### Table of minimum direct gap and volume per atom for crystals that contain hafnium

The table below gives the minimum direct gap and volume per atom of 6 crystals that contain hafnium, as calculated with WC in SIESTA 5.4.2.

```
crystal	structure	minimum direct gap (eV)	volume per atom (Å³)
ZrHfSe4	P-4m2	0.344	23.424
Zr2HfTiS8	P-42m	0.562	19.501
HfSi2O6	C222	5.380	16.958
Sr2ZrHfO6	Fm-3m	3.405	13.959
ZrHf2GeO8	Pmm2	0.953	10.849
HfSiO4	I4_1/amd	5.656	10.713
```

Taken as a whole, the table shows a smaller minimum direct gap for crystals whose volume per atom is larger. Compare HfSi2O6 and ZrHf2GeO8: the volume per atom is larger for HfSi2O6 (16.958 Å³ against 10.849 Å³), whereas the minimum direct gap of HfSi2O6 is larger (5.380 eV against 0.953 eV). This does not follow the tendency.